### Crystals that contain iron: elastic constant C11, elastic constant C12 and volume per atom from calculation

The elastic constant C11, elastic constant C12 and volume per atom shown for these 14 crystals that contain iron are calculated values, obtained with r2SCAN in the unnamed plane-wave code.

<table>
<tr><th>crystal</th><th>structure</th><th>C11 (GPa)</th><th>C12 (GPa)</th><th>volume per atom (Å³)</th></tr>
<tr><td>GaFeCo2</td><td>Heusler</td><td>283.32</td><td>159.76</td><td>11.40</td></tr>
<tr><td>FeCo</td><td>CsCl type</td><td>307.09</td><td>141.97</td><td>11.44</td></tr>
<tr><td>V2AlFe3</td><td>P4/mmm</td><td>383.47</td><td>106.44</td><td>11.63</td></tr>
<tr><td>Al2FeRh</td><td>Heusler</td><td>360.40</td><td>126.28</td><td>12.39</td></tr>
<tr><td>V2FeMo</td><td>Heusler</td><td>475.56</td><td>126.03</td><td>12.85</td></tr>
<tr><td>LaScFeBiO6</td><td>R3</td><td>262.91</td><td>122.47</td><td>12.93</td></tr>
<tr><td>ScFeBi2O6</td><td>R3</td><td>202.73</td><td>107.41</td><td>13.17</td></tr>
<tr><td>Sr2FeBiO6</td><td>Fm-3m</td><td>253.23</td><td>96.23</td><td>13.33</td></tr>
<tr><td>FeRu2Sn</td><td>Heusler</td><td>318.78</td><td>167.96</td><td>14.78</td></tr>
<tr><td>VFeSb</td><td>half-Heusler</td><td>314.48</td><td>105.38</td><td>15.86</td></tr>
<tr><td>Mn2FeP6C6</td><td>P-31m</td><td>171.94</td><td>59.52</td><td>16.73</td></tr>
<tr><td>Sc2Zn4FeGe2</td><td>I4/mmm</td><td>151.82</td><td>54.03</td><td>16.90</td></tr>
<tr><td>FeCu3Se4</td><td>P-43m</td><td>58.57</td><td>22.50</td><td>21.11</td></tr>
<tr><td>Sc2FeGe2Sn4</td><td>I4/mmm</td><td>107.41</td><td>64.53</td><td>21.23</td></tr>
</table>

Across the table, elastic constants C12 run from 22.50 GPa for FeCu3Se4 to 167.96 GPa for FeRu2Sn. Crystals with a higher elastic constant C12 tend to have a smaller volume per atom.

One pair that goes against it is FeRu2Sn and V2AlFe3. Although FeRu2Sn has the higher elastic constant C12, 167.96 GPa compared with 106.44 GPa, its volume per atom of 14.78 Å³ is larger than the 11.63 Å³ of V2AlFe3. The elastic constant C12 of V2AlFe3 is 106.44 GPa, almost that of VFeSb, 105.38 GPa. Their volumes per atom, 11.63 Å³ and 15.86 Å³, are clearly apart.